Calculated formation energy and density of states near the Fermi level are given below for 7 crystals of space group P4/mmm. All values were obtained with PBEsol using VASP.

| crystal | formation energy (eV/atom) | DOS within 0.2 eV of the Fermi level (states/eV per atom) |
|---|---|---|
| AuSn | -0.0563 | 0.44 |
| Li6AsP | -0.4509 | 0.45 |
| BaSrMo2O6 | -2.5338 | 0.35 |
| Al4NiPtRu2 | -0.7992 | 0.28 |
| Ca2TiCoO6 | -2.5145 | 0.41 |
| LiCu4Sb2P | -0.0088 | 0.41 |
| CdSnTeS | -0.2799 | 0.18 |

The formation energy is highest for LiCu4Sb2P, at -0.0088 eV/atom, and lowest for BaSrMo2O6, at -2.5338 eV/atom. In this table there is no clear relation between the density of states near the Fermi level and the formation energy.